### Density, volume per atom and lattice thermal conductivity at 300 K of crystals of four elements

The table below lists the density, volume per atom and lattice thermal conductivity at 300 K of 13 crystals of four elements, calculated with PET-OMat-S+D3(BJ) in UPET 0.3.1.

| crystal | density (g/cm³) | volume per atom (Å³) | lattice thermal conductivity at 300 K (W/(m K)) |
|---|---|---|---|
| AlBPN (P3m1) | 3.0 | 11.350 | 186.73 |
| Al2GaAsP2 (I-4m2) | 3.4 | 21.036 | 41.87 |
| AlGa2AsP2 (Cm) | 4.0 | 21.035 | 29.79 |
| Al2GaP2N (I-4m2) | 3.4 | 16.248 | 29.70 |
| AlGa2P2N (Cm) | 4.0 | 16.771 | 29.66 |
| Al2InAsP2 (I-4m2) | 3.7 | 22.710 | 27.66 |
| Zn2BeSe2S (Imm2) | 4.7 | 19.504 | 14.49 |
| Al2InSbP2 (Imm2) | 4.0 | 24.329 | 12.95 |
| MgZn2Se2S (Imm2) | 4.2 | 22.547 | 11.09 |
| LuBi2BrO4 (P4/mmm) | 9.1 | 16.807 | 6.25 |
| Zn3HgSeS3 (R3m) | 5.5 | 21.720 | 3.44 |
| ZnAgPS4 (I-4) | 3.7 | 21.459 | 1.82 |
| TlAgHg2Te4 (I-42m) | 7.3 | 34.969 | 0.81 |

On the whole, the density runs against the lattice thermal conductivity at 300 K. Where the lattice thermal conductivity at 300 K is higher, the density is usually lower. Among the crystals that break the pattern are Zn2BeSe2S and ZnAgPS4, where a higher lattice thermal conductivity at 300 K for Zn2BeSe2S (14.49 W/(m K) against 1.82 W/(m K)) goes with a higher density (4.7 g/cm³ against 3.7 g/cm³).

AlGa2AsP2 is also an exception when set beside Al2InAsP2, because its lattice thermal conductivity at 300 K of 29.79 W/(m K) is higher than the 27.66 W/(m K) of Al2InAsP2 while its density of 4.0 g/cm³ is higher than the 3.7 g/cm³ of Al2InAsP2. The highest lattice thermal conductivity at 300 K in the set belongs to AlBPN (186.73 W/(m K)), and the lowest belongs to TlAgHg2Te4 (0.81 W/(m K)).